Table of band gaps for crystals that contain zirconium

Scope: 16 crystals that contain zirconium. Quantities: band gaps. Method: TPSS, run in VASP. Structures: relaxed in advance with LDA, not with the method used for these values. No calculation is needed for the mean atomic mass, which follows from the formula.

```
crystal    structure  mean atomic mass (u)  band gap (eV)
ZrTi3O8         P2/m                    30           2.14
ZrTiPb2O6       Pmm2                    65           2.28
Zr4CdSnC2      P-6m2                    78           0.00
BaSrZr2O6      Fm-3m                    50           3.44
ZrHf3O8         P2/m                    63           4.02
ZrHfN2         P-6m2                    74           0.00
Sr2ZrPbO6     P4/mmm                    57           2.32
ZrSnS4          Imma                    56           0.48
Sr2ZrTiO6     P4/mmm                    41           2.55
ZrNbSiGe        Pmm2                    71           0.00
ZrGe3O8         P2/m                    36           1.71
ZrSi3O8         P2/m                    25           1.41
ZrO2        fluorite                    41           3.60
Zr2TiO6         Immm                    36           1.98
ZrSiO4        I4_1md                    31           3.18
SrZrFe2O6     P4/mmm                    39           0.00
```

For the 12 crystals that contain oxygen, the mean band gap is 2.39 eV, compared with 0.12 eV for the others. For these crystals, the band gap is not a useful indicator of the mean atomic mass.